The table lists the maximum shift of a host atom, defect formation energy and maximum gap near the Fermi level of 9 nitrogen interstitials, calculated with PBEsol in Quantum ESPRESSO.

```
crystal  crystal structure                            defect  max. shift of a host atom (Å)  defect formation energy (eV)  max. gap near the Fermi level (eV)
Al2GaN3              P-3m1  N interstitial, cell of 25 atoms                           0.58                          4.86                               2.397
Hf3N4                I-43d  N interstitial, cell of 29 atoms                           0.55                          4.16                               0.907
Sn3N4               P6_3/m  N interstitial, cell of 29 atoms                           2.66                          0.71                               0.414
GaN            zinc blende  N interstitial, cell of 33 atoms                           0.65                          5.98                               1.075
Ge3N4               P6_3/m  N interstitial, cell of 29 atoms                           0.81                          4.49                               0.323
YScInN3               P3m1  N interstitial, cell of 25 atoms                           0.63                          2.65                               0.227
Si3N4               P6_3/m  N interstitial, cell of 29 atoms                           0.53                          7.16                               2.023
AlN               wurtzite  N interstitial, cell of 37 atoms                           0.62                          4.66                               2.021
InAlN2                P3m1  N interstitial, cell of 37 atoms                           0.72                          2.89                               0.429
```

The N interstitial in YScInN3 shows the smallest maximum gap near the Fermi level, 0.227 eV, and the N interstitial in Al2GaN3 the largest, 2.397 eV. A higher defect formation energy tends to go with a larger maximum gap near the Fermi level. The N interstitial in Ge3N4 and the N interstitial in InAlN2 go against this tendency: the N interstitial in Ge3N4 has the higher defect formation energy (4.49 eV against 2.89 eV), yet its maximum gap near the Fermi level is smaller (0.323 eV against 0.429 eV).

We treat the defects as neutral and take the pure elements as the source and sink of exchanged atoms.